## Table of maximum atomic spin moment and gap between filled and empty levels for point defects in crystals that contain silicon

The following table gives maximum atomic spin moment and gap between filled and empty levels for 12 point defects in crystals that contain silicon, as calculated by VASP 6.6.1 at the PBE level.

```
crystal    crystal structure                                      defect  max. spin moment of an atom (μB)  gap between filled and empty levels (eV)
SiC                   P6_3mc   C vacancy (site 1 of 2), cell of 71 atoms                              0.18                                       0.0
Si5GeN8                  I-4                  Al-doped, cell of 28 atoms                              0.06                                       0.0
ZrSiO4                I4_1/a                                      25% In                              0.08                                       0.0
Hf2SiGeO8                I-4  Hf vacancy (site 2 of 2), cell of 23 atoms                              0.61                                       0.0
TiSi3O8                 C2/m            H interstitial, cell of 37 atoms                              0.35                                       0.0
SiGe7                    R3m                Si vacancy, cell of 31 atoms                              0.01                                       0.0
Si5Ge8Sn3                 Cm  Sn vacancy (site 2 of 3), cell of 31 atoms                              0.02                                       0.0
HfSiO4              I4_1/amd                Si vacancy, cell of 35 atoms                              0.69                                       0.0
Si2GeN4                   Pm                                     12.5% C                              0.35                                       0.2
Ru2SiGe                 P2_1  close pair of Co dopants, cell of 32 atoms                              0.81                                       0.0
TiSi5C6                 P3m1                                     16.7% B                              0.48                                       0.0
SiSnC2                  P3m1                                    11.1% Bi                              0.24                                       0.1
```

Maximum atomic spin moment ranges from 0.01 μB for the Si vacancy in SiGe7 to 0.81 μB for Ru2SiGe (close pair of Co dopants). No clear dependence of maximum atomic spin moment on gap between filled and empty levels is apparent in these data.